The minimum optical phonon frequency and density of states near the Fermi level shown for the following 17 crystals of space group P3m1 were obtained by calculation, with PBEsol as the method and VASP 6.6.1 as the code.

\begin{tabular}{lrr}
\hline
crystal & min. optical phonon at Γ (cm⁻¹) & DOS within 0.2 eV of the Fermi level (states/eV per atom) \\
\hline
AlGaCO & 154.3 & 0.08 \\
InAuS2 & 21.0 & 0.18 \\
CuAgSn2 & 31.6 & 0.44 \\
CuPdSnSb & 106.9 & 0.36 \\
AlSb3PN3 & -27.5 & 0.28 \\
AgPt2Ru & 43.5 & 1.14 \\
GaAuAsP & 48.0 & 0.50 \\
CdCuS2 & 50.1 & 0.54 \\
InAgS2 & 30.7 & 0.18 \\
GaBSbN & 61.4 & 0.14 \\
Si5Pb & 49.5 & 0.17 \\
CoCu2Ag & 65.8 & 0.71 \\
MgGeBiN & 83.8 & 0.23 \\
Al2GaPN2 & 107.6 & 0.10 \\
Al3CoCu & 179.8 & 0.28 \\
VMoC & 230.1 & 0.48 \\
AlSbPN & 124.0 & 0.28 \\
\hline
\end{tabular}

The density of states near the Fermi level does not follow the minimum optical phonon frequency in any clear way across this set. The minimum optical phonon frequency ranges from -27.5 cm⁻¹ for AlSb3PN3 to 230.1 cm⁻¹ for VMoC.

The phonon frequencies below follow the usual convention, in which an imaginary frequency is written as a negative number. Any such value means the structure is not stable in this form. These results say nothing about whether each crystal can actually be made. Some are known only from calculations.